Formation energy, Debye temperature and elastic constant C33 for a set of crystals of three elements

The table below holds the formation energy, Debye temperature and elastic constant C33 for 11 crystals of three elements. All values are computed with PBEsol in SIESTA.

```
crystal,structure,formation energy (eV/atom),elastic Debye temperature (K),C33 (GPa)
Ge2TeSe,P4/mmm,-0.16,285.09,157.7
Al2AsP,R3m,-0.51,441.97,150.4
CaCuSi,P-62m,-0.32,421.59,151.3
In2CO,P-6m2,-0.09,332.65,212.4
Sc5InN6,P4/mmm,-1.93,788.46,370.0
BaHg2P2,P-3m1,-0.57,200.74,96.7
MgGeP2,I-42d,-0.26,374.23,79.1
CaWS4,I4_1/a,-1.06,213.66,55.6
HfNbN2,P-6m2,-1.83,588.34,609.9
Cs3As2Cl9,P-3m1,-1.66,194.74,41.2
MgSnS2,P4/mmm,-0.95,362.43,152.2
```

I find the highest elastic constant C33 for HfNbN2 (609.9 GPa) and the lowest elastic constant C33 for Cs3As2Cl9 (41.2 GPa). Crystals with a higher Debye temperature mostly have a higher elastic constant C33 as well. This does not hold for Al2AsP and In2CO: Al2AsP has the higher Debye temperature of the two, 441.97 K against 332.65 K, and still the lower elastic constant C33, 150.4 GPa against 212.4 GPa.